**Calculated volume per atom, formation energy and density, crystals that contain tellurium**

The following table holds volume per atom, formation energy and density of 10 crystals that contain tellurium, as computed with PBE in Quantum ESPRESSO. The mean atomic mass is not a calculated result. It follows directly from the formula.

```
crystal    structure  volume per atom (Å³)  mean atomic mass (u)  formation energy (eV/atom)  density (g/cm³)
MgCdTe2          R3m                35.439                    98                      -0.663            4.591
SnPb3Te4      P4/mmm                34.742                   156                      -0.382            7.472
BaTiTe3     P6_3/mmc                32.344                   114                      -1.079            5.832
Mg3HgTe3S       P3m1                31.994                    86                      -0.777            4.466
GeTe            Pnma                27.708                   100                      -0.077            6.000
GeTe         WC type                27.411                   100                       0.088            6.065
Mn2CdTe3       P-6m2                25.558                   101                      -0.175            6.552
Li4Te6CO       P-62m                23.674                    68                      -0.235            4.801
Cr2TeSe        P-6m2                21.349                    78                      -0.137            6.039
BaMgTe2O7       Ama2                14.753                    48                      -1.710            5.411
```

The table shows the volume per atom mostly following the mean atomic mass: higher mean atomic mass, larger volume per atom. Mn2CdTe3 and MgCdTe2 do not fit the tendency. With the higher mean atomic mass (101 u against 98 u), Mn2CdTe3 still has the smaller volume per atom (25.558 Å³ against 35.439 Å³). For the volume per atom, MgCdTe2 leads the table with 35.439 Å³, and BaMgTe2O7 comes last with 14.753 Å³.

PBE usually overestimates volumes slightly compared with measurement. The densities are therefore slightly too low.